## Crystals of space group P-3m1 that contain bismuth: band gaps

We calculate the band gaps of 8 crystals of space group P-3m1 that contain bismuth with PBEsol in FLEUR MaX-R8.1, and the following table reports the results. A relaxation with r2SCAN precedes these calculations and fixes the crystal structures. The formula of each crystal fixes its mean atomic mass, so this column is not a computed result.

| crystal | band gap (eV) | mean atomic mass (u) |
|---|---|---|
| Cr3NiBi4 | 0.0 | 131.3 |
| SrCd2Bi2 | 0.0 | 146.1 |
| GaAu2BiO4 | 0.2 | 92.1 |
| NaLi2LaBi2 | 0.3 | 99.0 |
| GaAg2BiO4 | 0.5 | 69.8 |
| CaMg2Bi2 | 0.5 | 101.3 |
| LaAl2BiO6 | 2.1 | 49.8 |
| La2Al3BiO9 | 2.9 | 47.4 |

On the whole, the mean atomic mass falls as the band gap rises, although the trend admits exceptions. CaMg2Bi2 and GaAu2BiO4 depart from the trend. With a band gap of 0.5 eV, CaMg2Bi2 exceeds GaAu2BiO4 (0.2 eV), yet the mean atomic mass of CaMg2Bi2, 101.3 u, is higher than that of GaAu2BiO4, 92.1 u. For the 3 crystals that contain lanthanum, the band gap averages 1.8 eV. The remaining crystals average 0.2 eV.